The table covers 7 crystals that contain ytterbium. Their density and volume per atom were not measured but calculated, using PBEsol as implemented in VASP. The mean atomic mass was worked out from the formula and was not part of the computed results.

| crystal | structure | density (g/cm³) | mean atomic mass (u) | volume per atom (Å³) |
|---|---|---|---|---|
| YbB6 | Pm-3m | 5.7 | 34 | 9.82 |
| YbH3 | Fm-3m | 9.3 | 44 | 7.85 |
| YbAl3 | Cu3Au type | 5.8 | 63 | 18.30 |
| YbRu3B2 | P6/mmm | 10.8 | 83 | 12.75 |
| YbO | zinc blende | 9.3 | 95 | 16.96 |
| YbGe2 | P6/mmm | 8.5 | 106 | 20.83 |
| YbY | P4/mmm | 7.1 | 131 | 30.57 |

Of all entries, YbY had the largest volume per atom, at 30.57 Å³, and YbH3 the smallest, at 7.85 Å³. In most pairs of crystals, the one with the larger volume per atom also had the higher mean atomic mass. Not every pair followed it. YbB6 had a larger volume per atom than YbH3 (9.82 Å³ against 7.85 Å³), but a mean atomic mass of 34 u, which was lower than the 44 u of YbH3.